Table of computed formation energy, mean nearest-neighbour distance and density of states near the Fermi level for crystals that contain silver

For 12 crystals that contain silver, the formation energy, mean nearest-neighbour distance and density of states near the Fermi level given here were obtained from calculations with PBEsol, performed in VASP 6.6.1.

| crystal | structure | formation energy (eV/atom) | mean nearest-neighbour distance (Å) | DOS within 0.2 eV of the Fermi level (states/eV per atom) |
|---|---|---|---|---|
| Sr2Ag2SiGe | Pmm2 | -0.40 | 2.83 | 0.4 |
| In2AgAuPd2 | P3m1 | -0.32 | 2.77 | 0.4 |
| ScAlCdAg | F-43m | -0.25 | 2.88 | 0.4 |
| AlAg2Ir2As | P4mm | -0.16 | 2.49 | 0.2 |
| AgAu4Sn | P-6m2 | -0.04 | 2.74 | 0.2 |
| Al7Ag | P-6m2 | 0.01 | 2.84 | 0.4 |
| InAg4Bi | P-6m2 | 0.09 | 2.81 | 0.3 |
| NiCu2Ag | Pmm2 | 0.14 | 2.53 | 0.5 |
| NiAgRu6 | P-6m2 | 0.37 | 2.62 | 1.5 |
| InAgB2C2 | P-3m1 | 0.38 | 2.00 | 0.2 |
| ZrAg3B2 | P6/mmm | 0.48 | 2.42 | 0.4 |
| AlAg2BC2 | P-6m2 | 0.79 | 2.10 | 0.2 |

The mean nearest-neighbour distance and the formation energy vary largely in opposite directions: a larger mean nearest-neighbour distance usually coincides with a lower formation energy. A counterexample is provided by Al7Ag and In2AgAuPd2. With a mean nearest-neighbour distance of 2.84 Å, Al7Ag exceeds the 2.77 Å of In2AgAuPd2 in this respect, yet its formation energy is higher: 0.01 eV/atom, as opposed to -0.32 eV/atom for In2AgAuPd2. Of all the entries, ScAlCdAg shows the largest mean nearest-neighbour distance (2.88 Å), while InAgB2C2 shows the smallest mean nearest-neighbour distance (2.00 Å).